## Volume per atom, minimum optical phonon frequency, density of states near the Fermi level and maximum zone-centre phonon frequency without LO shift: crystals that contain nitrogen

Below are 14 crystals that contain nitrogen, each with its volume per atom, minimum optical phonon frequency, density of states near the Fermi level and maximum zone-centre phonon frequency without LO shift as calculated with PBEsol in VASP 6.6.1.

```
crystal,structure,volume per atom (Å³),min. optical phonon at Γ (cm⁻¹),DOS within 0.2 eV of the Fermi level (states/eV per atom),"max. phonon at Γ, no LO shift (cm⁻¹)"
ZnCuN,half-Heusler,10.8,-233.92,0.15,197.3
Al3SbAsN,P3m1,19.8,41.40,0.23,655.3
GaIn2SbN2,Imm2,18.8,67.30,0.16,537.5
Li5TiAs2N,P4/mmm,13.4,77.55,0.15,662.8
GaInAsN,Pmm2,18.6,77.62,0.24,442.8
Zn3BN3,P4/mmm,10.3,82.45,0.07,1716.2
WN,wurtzite,11.6,83.34,0.67,730.0
LaMgBN,P4/nmm,15.4,97.84,0.34,1067.0
Zr2HfNbN4,P-6m2,11.3,105.28,0.36,661.1
Hf2TiN3,P-3m1,10.7,113.90,0.34,551.8
Zr2TiNbN4,P-6m2,10.8,116.40,0.41,668.1
TiV2N3,I4/mmm,8.8,131.24,0.71,632.2
Zr2NbCN2,P3m1,11.6,142.91,0.31,613.9
CrMoN2,Pmm2,8.9,185.90,0.62,645.7
```

The density of states near the Fermi level ranges from 0.07 states/eV per atom for Zn3BN3 up to 0.71 states/eV per atom for TiV2N3. Crystals with a higher density of states near the Fermi level mostly have a higher minimum optical phonon frequency too. WN and Zr2NbCN2 go against this. WN has the higher density of states near the Fermi level, 0.67 states/eV per atom to 0.31 states/eV per atom, while its minimum optical phonon frequency of 83.34 cm⁻¹ is lower than the 142.91 cm⁻¹ of Zr2NbCN2.

If a phonon frequency in the table is below zero, it is imaginary, and the structure is not stable in this form. That is the convention used throughout.